**Volume per atom and density computed for a set of crystals that contain hafnium**

The values of volume per atom and density shown here for 9 crystals that contain hafnium were obtained from calculations with PBEsol, run in the unnamed code. The mean atomic mass is not a result of the calculations, but follows directly from the chemical formula.

```
crystal              volume per atom (Å³)  density (g/cm³)  mean atomic mass (u)
Hf4WC5 (R-3m)                      11.749            13.54                 95.79
HfNbCN (P2_1/m)                    11.302            10.92                 74.35
Hf3Co2Si3 (Cmcm)                   14.763            10.37                 92.20
Zr3HfN4 (Imm2)                     11.692             9.02                 63.52
HfWO5 (Amm2)                       14.042             7.47                 63.19
ZrHf2Ge3N8 (P1)                    12.417             7.43                 55.58
BaSrHfSnO6 (P4/nmm)                13.905             7.38                 61.81
ZrHfS4 (P4/mmm)                    19.587             5.62                 66.33
HfSi2O6 (C2)                       15.512             3.93                 36.74
```

- Crystals with a larger volume per atom tend to have a lower density, though not in every case.
- A departure from this pattern is seen for Hf3Co2Si3 and ZrHf2Ge3N8. Their volumes per atom are 14.763 Å³ and 12.417 Å³, so Hf3Co2Si3 has the larger volume per atom, but the densities are 10.37 g/cm³ and 7.43 g/cm³, so the density of Hf3Co2Si3 is higher.
- The atoms in Hf3Co2Si3 are heavier on average than those in ZrHf2Ge3N8, with a mean atomic mass of 92.20 u against 55.58 u. Since density is this mass divided by the volume per atom, the heavier atoms make Hf3Co2Si3 the denser of the two despite its larger volume per atom.